Computed elastic constant C11 and elastic constant C33 for crystals that contain lithium

For 9 crystals that contain lithium, the table reports the elastic constant C11 and elastic constant C33 as calculated with MACE-MPA-0 in MACE 0.3.16.

```
crystal     structure  C11 (GPa)  C33 (GPa)
LiAlO2         P4/mmm     372.77     571.27
Na3LiNb4N8       R-3m     336.99     207.54
Li2PbSb2O7     I4/mmm     241.48     117.46
LiInO2           R-3m     219.58     142.96
Li2BiSbO6          R3     176.87      87.81
Li4MgP2          R-3m      75.95      95.56
LiGaAsI           R3m      64.73      44.72
LiSnPb       P6_3/mmc      43.91      67.66
LiSbS2           P3m1      39.80      40.03
```

No crystal here exceeds LiAlO2 in elastic constant C33 (571.27 GPa), and none falls below LiSbS2 (40.03 GPa). In most pairs of crystals, the one with the higher elastic constant C33 also has the higher elastic constant C11. LiInO2 runs against this trend. Its elastic constant C33 is higher than that of Li2PbSb2O7 (142.96 GPa against 117.46 GPa), yet its elastic constant C11 is lower (219.58 GPa against 241.48 GPa).